This entry covers 10 films that contain indium. Their mean nearest-neighbour distance and work function were calculated with PBE, using VASP.

| crystal | crystal structure | film | mean nearest-neighbour distance (Å) | work function (eV) |
|---|---|---|---|---|
| In2Ni3Sb2(001) | C2/m | 10.3 Å | 2.57 | 4.5 |
| Sc3In2N5(100) | C2/m | 18.7 Å | 2.21 | 5.0 |
| InSb2P3(11-20) | P-6m2 | 4.7 Å | 2.60 | 4.7 |
| ZrInCN(110) | P4/mmm | 4.6 Å | 2.17 | 3.8 |
| In3Ag2Au(101) | – | 9 Å, Au at the surface | 2.85 | 3.9 |
| La3Al2Ga3In(100) | – | 13 Å, In at the surface | 2.88 | 3.3 |
| InCuO2(10-10) | R-3m | 4.8 Å | 1.89 | 5.5 |
| AlInPt(110) | half-Heusler | 11.0 Å | 2.63 | 4.3 |
| InN(110) | rock salt | 6.7 Å | 2.23 | 4.6 |
| Mg5In(10-10) | P-62m | 14.4 Å | 3.13 | 3.4 |

The mean nearest-neighbour distance tends to fall as the work function rises. Some crystals do not follow this. InSb2P3(11-20) and ZrInCN(110) do not fit the tendency. The work function is 4.7 eV for InSb2P3(11-20) and 3.8 eV for ZrInCN(110). The mean nearest-neighbour distance is 2.60 Å for InSb2P3(11-20) and 2.17 Å for ZrInCN(110), so the mean nearest-neighbour distance of InSb2P3(11-20) is larger. Of all entries, InCuO2(10-10) shows the largest work function (5.5 eV). The smallest work function belongs to La3Al2Ga3In(100) (3.3 eV).